### Data set of crystals of space group P4/mmm that contain oxygen: mean nearest-neighbour distance and density of states near the Fermi level

The mean nearest-neighbour distance and density of states near the Fermi level listed here for 7 crystals of space group P4/mmm that contain oxygen are calculated values. We obtained them with r2SCAN in VASP. Keep in mind that the mean atomic mass is fixed by the formula alone and is not a calculated result.

```
crystal    mean nearest-neighbour distance (Å)  mean atomic mass (u)  DOS within 0.2 eV of the Fermi level (states/eV per atom)
SrNb2PbO6                               2.1848                 57.66                                                        0.3
KYNb2O6                                 2.1492                 40.98                                                        0.3
BaSrRu2O6                               2.1450                 52.31                                                        0.2
Ba2NbRuO6                               2.1600                 56.46                                                        0.2
NaPbO2                                  2.2729                 65.55                                                        0.2
K2HfMoO6                                2.1260                 44.86                                                        0.1
LiInO2                                  2.0004                 38.44                                                        0.1
```

As a rule, the mean atomic mass is higher where the mean nearest-neighbour distance is larger. This is a tendency, not a strict law. Compare KYNb2O6 with BaSrRu2O6. Although KYNb2O6 has the larger mean nearest-neighbour distance (2.1492 Å, against 2.1450 Å), its mean atomic mass of 40.98 u is lower than the 52.31 u of BaSrRu2O6. The largest mean nearest-neighbour distance here is that of NaPbO2, 2.2729 Å, and the smallest is that of LiInO2, 2.0004 Å.